# Crystals of space group P6_3/mmc that contain titanium compared by volume per atom, Young's modulus, Poisson's ratio and Debye temperature

The table below gathers 8 crystals of space group P6_3/mmc that contain titanium and gives their volume per atom, Young's modulus, Poisson's ratio and Debye temperature, all calculated with PET-OMat-S in UPET.

| crystal | volume per atom (Å³) | Young's modulus (GPa) | Poisson's ratio | elastic Debye temperature (K) |
|---|---|---|---|---|
| TiIn3C3 | 15.5 | 80.03 | 0.36 | 284.83 |
| LiTi2 | 16.3 | 85.13 | 0.31 | 401.02 |
| YTi2N | 16.7 | 86.16 | 0.33 | 334.54 |
| TiCoSn | 15.7 | 108.77 | 0.36 | 300.18 |
| ScTi2N | 15.3 | 128.99 | 0.30 | 460.40 |
| Ti2GaFe3 | 13.2 | 180.48 | 0.31 | 442.36 |
| Ti2SnB | 16.2 | 188.50 | 0.23 | 474.96 |
| Ti3CrC2 | 12.1 | 249.92 | 0.31 | 632.70 |

The Debye temperature and the Poisson's ratio tend to pull in opposite directions: where the Debye temperature is higher, the Poisson's ratio is usually lower. Ti3CrC2 and ScTi2N go against the tendency: Ti3CrC2 has the higher Debye temperature of the two (632.70 K against 460.40 K), while its Poisson's ratio is higher (0.31 against 0.30).